## Calculated minimum direct gaps for crystals that contain strontium

Here are calculated values for 12 crystals that contain strontium, covering minimum direct gaps, obtained with LDA using GPAW 26.7.0. The geometries used here come from an earlier relaxation with r2SCAN. The mean atomic mass in the table is not a calculated result but follows directly from the formula.

```
crystal     structure  mean atomic mass (u)  minimum direct gap (eV)
Sr6HfO8         Fm-3m                    55                    3.512
Sr2TiSnO6       Fm-3m                    44                    3.106
Sr2CaSe3        P-3m1                    75                    2.709
SrHfAl2O6      P4/mmm                    42                    2.661
Sr2ZrTiO6      P4/mmm                    41                    2.397
Sr2TeS           R-3m                    84                    2.194
SrTiO3       P6_3/mmc                    37                    1.771
SrBi2O6         P-31m                    67                    1.550
Sr2HgN2        I4/mmm                    81                    0.909
SrCa3Zn2N4       Amm2                    39                    0.837
SrHfN2           R-3m                    74                    0.792
Sr2ZnN2        I4/mmm                    54                    0.724
```

Looking at the minimum direct gap, the extremes are Sr6HfO8 at 3.512 eV and Sr2ZnN2 at 0.724 eV. The mean atomic mass does not follow the minimum direct gap in any clear way in this set. Averaged over the 4 entries that contain nitrogen, the minimum direct gap is 0.816 eV, while the remaining crystals average 2.487 eV.